For 13 single layers, the density of states near the Fermi level and mean nearest-neighbour distance were calculated with rev-vdW-DF2 in VASP 6.6.1. The results are listed in the table below.

| crystal | DOS within 0.2 eV of the Fermi level (states/eV per atom) | mean nearest-neighbour distance (Å) |
|---|---|---|
| HgSnTeSe | 0.3 | 2.899 |
| Cd4Te2SeS | 0.2 | 2.776 |
| Zr3Te2Se4 | 0.2 | 2.740 |
| Ti3Te2Se4 | 0.4 | 2.600 |
| TaMoSe4 | 0.6 | 2.565 |
| Fe2AsCl | 0.5 | 2.424 |
| MgSiS3 | 0.3 | 2.376 |
| Fe2PBr | 0.7 | 2.361 |
| TiCrS4 | 0.3 | 2.358 |
| AlCuPBr | 0.5 | 2.351 |
| CoNiAsI | 0.9 | 2.334 |
| VInGeC | 0.5 | 2.321 |
| Ni2SeS | 1.3 | 2.235 |

The 4 crystals that contain tellurium have a mean density of states near the Fermi level of 0.3 states/eV per atom. For the others the mean is 0.6 states/eV per atom. Crystals with a higher density of states near the Fermi level tend to have a smaller mean nearest-neighbour distance. The tendency does not hold for TaMoSe4 and TiCrS4. The density of states near the Fermi level of TaMoSe4, 0.6 states/eV per atom, is higher than that of TiCrS4, 0.3 states/eV per atom, but its mean nearest-neighbour distance, 2.565 Å, is larger than the 2.358 Å of TiCrS4.